I calculated the electron affinity, band gap and ionisation energy of 12 sheets that contain antimony with LAK in VASP, and the table below lists the results. Before these calculations I relaxed the structures with PBEsol.

```
crystal	electron affinity (eV)	band gap (eV)	ionisation energy (eV)
Sb2Se3	4.0	1.2	5.19
Sb2Te3	3.8	0.9	4.75
In2Sb6Te5Se6S	4.6	0.7	5.34
Sb2S3	3.8	1.6	5.47
HgSbSeS2	4.6	1.6	6.14
Bi4Sb2Te4S5	4.5	1.0	5.48
BiSbI6	3.6	2.7	6.27
BiSbBr6	3.9	3.0	6.91
Bi4Sb2S9	4.9	1.3	6.18
BiSbCl6	4.0	3.4	7.36
Bi4Sb2Te9	4.0	1.1	5.10
MnBiSbTe4	3.7	0.8	4.49
```

On the whole, the band gap is larger where the ionisation energy is higher. An exception I find is In2Sb6Te5Se6S, whose ionisation energy (5.34 eV) is higher than that of Sb2Te3 (4.75 eV) while its band gap (0.7 eV) is smaller than that of Sb2Te3 (0.9 eV). The 5 crystals that contain tellurium have a mean band gap of 0.9 eV, the others one of 2.1 eV.